Table of outward shift of the neighbours, maximum shift of a host atom and defect formation energy for oxygen vacancies

Below are the outward shift of the neighbours, maximum shift of a host atom and defect formation energy of 13 oxygen vacancies. These were computed, not measured. We used SevenNet-l3i5 as run in SevenNet 0.13.0.

```
crystal    crystal structure                                                    defect  mean outward shift of neighbours (Å)  max. shift of a host atom (Å)  defect formation energy (eV)
Mg2TiO4                 Imma       O vacancy (next to 3 Mg and 1 Ti), cell of 27 atoms                                  0.23                           0.44                         6.007
LaLuY2O6                P3m1   O vacancy (next to 3 La, 6 O and 3 Y), cell of 29 atoms                                  0.01                           0.17                         6.879
K2TaNbO6                  Pm                 O vacancy (site 3 of 5), cell of 29 atoms                                  0.31                           0.32                         4.879
La2LuYO6                  Pm  O vacancy (next to 1 La, 2 Lu and 1 Y), cell of 29 atoms                                  0.16                           0.29                         6.582
Zr3TiO8                I-42m                 O vacancy (4-fold site), cell of 23 atoms                                 -0.10                           0.34                         5.539
AlGaO3                  C2/m       O vacancy (next to 2 Al and 1 Ga), cell of 29 atoms                                 -0.18                           0.20                         6.247
GeBi2O5               Cmc2_1                 O vacancy (1-fold site), cell of 31 atoms                                 -0.20                           0.22                         2.807
ZrSiO4                 F-43m                               O vacancy, cell of 23 atoms                                 -0.35                           0.35                         5.766
YTaSi2O8                 I-4                 O vacancy (site 2 of 2), cell of 23 atoms                                 -0.26                           0.27                         5.449
TaNbO5                    Pm       O vacancy (next to 1 Nb and 2 Ta), cell of 27 atoms                                  0.12                           0.20                         5.385
TiSiN2O                   Cc                               O vacancy, cell of 39 atoms                                 -0.19                           0.24                         6.205
Al2O3                   C2/m                 O vacancy (site 2 of 3), cell of 29 atoms                                 -0.11                           0.19                         1.704
HfSiGe2O8               Cmmm       O vacancy (next to 2 Ge and 1 Si), cell of 23 atoms                                 -0.03                           0.23                         3.541
```

No clear pattern connected outward shift of the neighbours with defect formation energy among these crystals. The defects carried no charge. Their energies assumed atoms were exchanged with the pure elements.